## Point defects in crystals that contain lithium: calculated density of states near the Fermi level and substitution energy

Here are the density of states near the Fermi level and substitution energy I calculated for 15 point defects in crystals that contain lithium, using r2SCAN as implemented in VASP 6.6.1.

<table>
<tr><th>crystal</th><th>crystal structure</th><th>defect</th><th>DOS within 0.4 eV of the Fermi level (states/eV per atom)</th><th>substitution energy (eV)</th></tr>
<tr><td>Li2CuP</td><td>P6_3/mmc</td><td>Pb-doped, cell of 32 atoms</td><td>0.103</td><td>3.239</td></tr>
<tr><td>Li</td><td>bcc</td><td>Zr-doped, cell of 54 atoms</td><td>0.501</td><td>2.029</td></tr>
<tr><td>LiNi2P2</td><td>I4/mmm</td><td>Al-doped, cell of 25 atoms</td><td>0.453</td><td>1.820</td></tr>
<tr><td>LiAg2Sn</td><td>Heusler</td><td>Hf-doped, cell of 32 atoms</td><td>0.276</td><td>1.715</td></tr>
<tr><td>Li2ZnPd4Sn</td><td>R-3m</td><td>Ag-doped, cell of 32 atoms</td><td>0.347</td><td>1.145</td></tr>
<tr><td>LiPd2Sn</td><td>Heusler</td><td>Cu-doped, cell of 32 atoms</td><td>0.364</td><td>1.063</td></tr>
<tr><td>LiRh2Si2</td><td>P4/mbm</td><td>Ge-doped, cell of 30 atoms</td><td>0.240</td><td>0.690</td></tr>
<tr><td>LiFeP</td><td>P4/nmm</td><td>Cu-doped, cell of 24 atoms</td><td>0.353</td><td>0.248</td></tr>
<tr><td>Li2InNi</td><td>F-43m</td><td>Ag-doped, cell of 32 atoms</td><td>0.439</td><td>0.129</td></tr>
<tr><td>NaLiSn4As4</td><td>P2/m</td><td>In-doped, cell of 30 atoms</td><td>0.207</td><td>0.011</td></tr>
<tr><td>Li5Al4</td><td>C2/m</td><td>Zn-doped, cell of 72 atoms</td><td>0.152</td><td>−0.100</td></tr>
<tr><td>Li2CdAu</td><td>Heusler</td><td>In-doped, cell of 32 atoms</td><td>0.279</td><td>−0.131</td></tr>
<tr><td>Li5Tl2</td><td>R-3m</td><td>In-doped, cell of 28 atoms</td><td>0.334</td><td>−0.186</td></tr>
<tr><td>Li2Si</td><td>R-3m</td><td>Ge-doped, cell of 24 atoms</td><td>0.181</td><td>−0.370</td></tr>
<tr><td>Li3Zn</td><td>Fm-3m</td><td>Bi-doped, cell of 32 atoms</td><td>0.371</td><td>−1.917</td></tr>
</table>

Zr-doped Li comes out with the highest density of states near the Fermi level in the table (0.501 states/eV per atom), and Pb-doped Li2CuP with the lowest density of states near the Fermi level (0.103 states/eV per atom). Between the density of states near the Fermi level and the substitution energy I can see no clear relation in this table. For Cu-doped LiPd2Sn and Bi-doped Li3Zn the density of states near the Fermi level is nearly the same, 0.364 states/eV per atom against 0.371 states/eV per atom, whereas the substitution energy differs markedly, 1.063 eV against −1.917 eV. The defect energies are for neutral defects, with atoms exchanged with the pure elements.